**Computed maximum atomic spin moment and maximum gap near the Fermi level of point defects in crystals that contain silicon**

Let's look at 9 point defects in crystals that contain silicon. We use VASP 6.6.1 with r2SCAN to calculate their maximum atomic spin moment and maximum gap near the Fermi level, and the table sums them up. The structures we start from come out of an earlier relaxation with PBEsol, not with the method used here.

| crystal | crystal structure | defect | max. spin moment of an atom (μB) | max. gap near the Fermi level (eV) |
|---|---|---|---|---|
| Si2GeN4 | Cc | Ge vacancy, cell of 27 atoms | 0.542 | 2.69 |
| MgSiN2 | I-42d | 25% Al | 0.164 | 3.86 |
| SnSiO4 | P-42_1m | 12.5% N | 0.574 | 1.74 |
| Si3N4 | P6_3/m | Si vacancy, cell of 27 atoms | 0.734 | 3.53 |
| SiO2 | P1 | F interstitial, cell of 25 atoms | 0.712 | 4.54 |
| TiSiO4 | F-43m | Al-doped, cell of 24 atoms | 0.097 | 4.61 |
| Si3GeO8 | C2/m | 12.5% N | 0.602 | 2.62 |
| Hf3Si3N8 | R3 | In-doped, cell of 28 atoms | 0.441 | 1.67 |
| Si2GeSnO8 | Pm | Bi-doped, cell of 48 atoms | 0.175 | 1.58 |

Knowing the maximum atomic spin moment of a crystal here tells us little about its maximum gap near the Fermi level.